**Computed band gap on the k-point mesh and maximum atomic spin moment of crystals of space group Cc**

Calculated values (r2SCAN, VASP 6.6.1) of the band gap on the k-point mesh and maximum atomic spin moment are listed for 15 crystals of space group Cc. All structures were first relaxed with PBE+U. Zero stands for any gap under 0.1 eV. Unlike the other columns, the mean atomic mass is not a result of the calculations but of the formula.

| crystal | gap on the k-point mesh (eV) | mean atomic mass (u) | max. spin moment of an atom (μB) |
|---|---|---|---|
| Rb2V2CuO7 | 1.57 | 37.36 | 0.6 |
| V3Pd2O9 | 0.32 | 36.40 | 0.9 |
| BaVSi3O9 | 0.69 | 29.75 | 1.0 |
| NiAs3O9 | 0.16 | 32.88 | 1.1 |
| Rb3Ni2O4 | 0.77 | 48.64 | 1.8 |
| CaV2GeO6 | 0.33 | 31.06 | 2.0 |
| ScV3CoO8 | 0.42 | 29.59 | 2.6 |
| KCrSnO4 | 0.93 | 39.11 | 2.8 |
| Li2NbCr3O8 | 1.77 | 27.91 | 2.9 |
| Cr3SnPbO9 | 0.31 | 44.71 | 2.9 |
| Na5TlFeO4 | 0.36 | 39.92 | 3.5 |
| Ca2MnGaO5 | 0.00 | 31.65 | 3.8 |
| Ca2FeCoO5 | 0.67 | 30.55 | 3.9 |
| CaNbFeO5 | 2.27 | 33.60 | 4.0 |
| LuFeO3 | 0.79 | 55.76 | 4.0 |

In this table, maximum atomic spin moment and band gap on the k-point mesh show no clear relation. The largest band gap on the k-point mesh belongs to CaNbFeO5, at 2.27 eV. The smallest belongs to Ca2MnGaO5, at 0.00 eV.